Static permittivity and maximum zone-centre phonon frequency without LO shift computed for crystals that contain lead

We used VASP with PBE+D3(BJ) to calculate the static permittivity and maximum zone-centre phonon frequency without LO shift of 6 crystals that contain lead, and the table summarizes what came out.

| crystal | structure | static relative permittivity | max. phonon at Γ, no LO shift (cm⁻¹) |
|---|---|---|---|
| TiPbCl6 | R3 | 13 | 312.84 |
| PbI2 | CdI2 type | 17 | 111.47 |
| SnPbI4 | P2/m | 19 | 129.22 |
| TiPbBr6 | R3 | 15 | 232.89 |
| PbF4 | I4/mmm | 10 | 568.75 |
| ZnPb3O4 | P4mm | 16 | 476.54 |

The highest maximum zone-centre phonon frequency without LO shift in the table belongs to PbF4, at 568.75 cm⁻¹, while PbI2 has the lowest, at 111.47 cm⁻¹. As a rule, though not in every case, the crystals with a higher maximum zone-centre phonon frequency without LO shift are those with a lower static permittivity. SnPbI4 and PbI2 run against this tendency. Although the maximum zone-centre phonon frequency without LO shift of SnPbI4 is higher, 129.22 cm⁻¹ as against 111.47 cm⁻¹, its static permittivity (19) is higher than that of PbI2 (17).